# Crystals of three elements: Fermi velocity and density

For 12 crystals of three elements, we calculated Fermi velocity and density with PBEsol, using Quantum ESPRESSO 7.5. The results are given in the following table.

<table>
<tr><th>crystal</th><th>mean Fermi velocity (×10⁵ m/s)</th><th>density (g/cm³)</th></tr>
<tr><td>TiZn2Pt (Heusler)</td><td>2.1</td><td>11.1</td></tr>
<tr><td>Hf2NiCu (Amm2)</td><td>2.2</td><td>12.4</td></tr>
<tr><td>AlCoCu (P3m1)</td><td>2.5</td><td>6.9</td></tr>
<tr><td>TiTaN2 (P-6m2)</td><td>2.6</td><td>10.6</td></tr>
<tr><td>LiVO2 (R-3m)</td><td>2.9</td><td>4.6</td></tr>
<tr><td>AlNi2Au (F-43m)</td><td>5.4</td><td>11.1</td></tr>
<tr><td>NbMoSi (P3m1)</td><td>5.5</td><td>7.4</td></tr>
<tr><td>MgHgS2 (P4/mmm)</td><td>5.9</td><td>6.3</td></tr>
<tr><td>YAlAg2 (Heusler)</td><td>6.6</td><td>7.2</td></tr>
<tr><td>CuHgPt2 (Heusler)</td><td>7.7</td><td>17.8</td></tr>
<tr><td>NaAu2Sb (Heusler)</td><td>7.7</td><td>11.3</td></tr>
<tr><td>Ag2AuSn (Heusler)</td><td>11.0</td><td>11.9</td></tr>
</table>

The Fermi velocity ranges from 2.1 ×10⁵ m/s for TiZn2Pt to 11.0 ×10⁵ m/s for Ag2AuSn. The density does not follow the Fermi velocity in any evident way for this set of crystals. Crystals that contain gold, of which there are 3, show a mean Fermi velocity of 8.0 ×10⁵ m/s, while the other crystals average 4.2 ×10⁵ m/s.